Calculated maximum atomic spin moment, change in volume per atom, gap between filled and empty levels and distance to the site's neighbours of point defects in crystals that contain nitrogen

Using the unnamed code with r2SCAN, I calculated the maximum atomic spin moment, change in volume per atom, gap between filled and empty levels and distance to the site's neighbours of 9 point defects in crystals that contain nitrogen, and these are the values.

| crystal | crystal structure | defect | max. spin moment of an atom (μB) | change in volume (%) | gap between filled and empty levels (eV) | mean distance to neighbours (Å) |
|---|---|---|---|---|---|---|
| NiCN2 | Cmcm | As-doped, cell of 32 atoms | 1.5 | 5.911 | 0.834 | 1.7331 |
| GaN | zinc blende | V-doped, cell of 32 atoms | 1.6 | 0.515 | 0.555 | 1.9745 |
| Ca2NiN2 | I4/mmm | As-doped, cell of 30 atoms | 1.1 | 5.425 | 0.534 | 2.1353 |
| Li4HN | I4_1/a | C-doped, cell of 24 atoms | 0.5 | 3.482 | 0.484 | 2.1511 |
| AgCSN | C2/c | Sb-doped, cell of 32 atoms | 0.1 | 2.703 | 0.316 | 2.1082 |
| SiN2 | Pa-3 | Rh-doped, cell of 48 atoms | 0.4 | 1.810 | 0.307 | 1.9958 |
| Ge3N4 | P6_3/m | 5.56% Ag | 0.6 | 1.795 | 0.211 | 2.0521 |
| AlIn2N3 | Cm | 4.17% Si | 0.2 | 2.771 | 0.133 | 2.3905 |
| BC2N | P222_1 | O-doped, −0.8% biaxial strain in the (010) plane, cell of 32 atoms | 0.2 | 1.085 | 0.000 | 1.7195 |

The largest maximum atomic spin moment I found is that of V-doped GaN (1.6 μB). The smallest maximum atomic spin moment is that of Sb-doped AgCSN (0.1 μB). In general, where the gap between filled and empty levels is larger, the maximum atomic spin moment tends to be larger too. An exception to this tendency: Sb-doped AgCSN has a gap between filled and empty levels of 0.316 eV, above the 0.211 eV of Ge3N4 with 5.56% Ag, but its maximum atomic spin moment (0.1 μB) is smaller than that of Ge3N4 with 5.56% Ag (0.6 μB).